The table holds calculated Young's modulus, minimum optical phonon frequency and elastic constant C11. It covers 14 crystals of space group R3m. The calculations used EAM in LAMMPS.

```
crystal    Young's modulus (GPa)  min. optical phonon at Γ (cm⁻¹)  C11 (GPa)
Co2NiCu                    177.9                               91        278
Ta2Co9Mo                   152.1                               82        278
Al2CoAg                    111.7                               80        185
Ti3Cu7Mo3                  150.4                               75        242
Al2CuAg                     95.7                               71        166
FeNi2Pd                    139.7                               71        240
AlCu2Ag                     86.4                               61        167
Ti2TaCo8W                  192.4                               58        287
Ti2Cu2Ag                    87.8                               54        164
Al2Cu2Ag                    94.7                               53        174
Al4NiCu2                    75.4                               52        127
Fe4CoNi3                   131.6                               42        259
CoCu2Pt2                   136.5                               42        275
Fe3Ni3Pt                   130.8                               40        249
```

As a rule, the Young's modulus is higher where the elastic constant C11 is higher. The rule is not strict. Compare Fe4CoNi3 and Ti3Cu7Mo3. The elastic constant C11 of Fe4CoNi3 is higher: 259 GPa against 242 GPa. But its Young's modulus is lower: 131.6 GPa against 150.4 GPa. Of all entries, Ti2TaCo8W has the highest Young's modulus: 192.4 GPa. At the other end is Al4NiCu2, with 75.4 GPa. Crystals that contain aluminium: 5 entries, mean Young's modulus 92.8 GPa. All others: mean Young's modulus 144.4 GPa.